The table below gives the Young's modulus and Poisson's ratio of 9 crystals of two elements, calculated with PBEsol in VASP 6.6.1. Do not confuse the mean atomic mass with the calculated values. It is taken from the formula.

| crystal | structure | Young's modulus (GPa) | mean atomic mass (u) | Poisson's ratio |
|---|---|---|---|---|
| OsP4 | P2_1/c | 287 | 63 | 0.24 |
| Cu3Ag | Cu3Au type | 137 | 75 | 0.35 |
| SiSb | rock salt | 119 | 75 | 0.26 |
| NaSn | P4/mmm | 50 | 71 | 0.25 |
| Cu3Rh | Cu3Au type | 138 | 73 | 0.38 |
| CoTe2 | Pnnm | 129 | 105 | 0.29 |
| BaPt2 | cubic Laves | 131 | 176 | 0.33 |
| YSb | zinc blende | 7 | 105 | 0.47 |
| CrB3 | R-3m | 435 | 21 | 0.23 |

You will see that mean atomic mass and Poisson's ratio tend to rise together: where the mean atomic mass is higher, the Poisson's ratio is mostly higher as well. A counterexample is CoTe2, which has a higher mean atomic mass than Cu3Rh (105 u against 73 u) and still a Poisson's ratio that is lower (0.29 against 0.38). If we sort the table by Poisson's ratio, YSb comes out on top with 0.47 and CrB3 at the bottom with 0.23.